Calculated net spin moment per atom and Fermi velocity of crystals that contain cobalt

In the following table, 10 crystals that contain cobalt are compared by their net spin moment per atom and Fermi velocity, each value calculated with PBEsol in VASP.

| crystal | structure | net moment per atom (μB) | mean Fermi velocity (×10⁵ m/s) |
|---|---|---|---|
| CoCuPt2 | Pmmm | 0.649 | 3.40 |
| CoIr | P-3m1 | 0.808 | 3.83 |
| CrFeCoGe | F-43m | 0.750 | 1.39 |
| CoCuPt2 | P2/m | 0.556 | 2.89 |
| ZnCoTeO | P3m1 | 0.603 | 2.94 |
| NbCo2Cu | P3m1 | 0.744 | 3.07 |
| CoW | WC type | 0.187 | 3.38 |
| CoSi | Pmmn | 0.185 | 2.62 |
| AlCoRuSn | P4mm | 0.073 | 3.74 |
| Ti2Co | I4/mmm | 0.065 | 2.73 |

As far as this table shows, the net spin moment per atom cannot be told from the Fermi velocity. Of all the entries, CoIr reaches the largest net spin moment per atom and Ti2Co the smallest net spin moment per atom, at 0.808 μB and 0.065 μB respectively. Averaged over the 3 crystals that contain copper, the net spin moment per atom is 0.650 μB. For the remaining crystals the mean is 0.382 μB.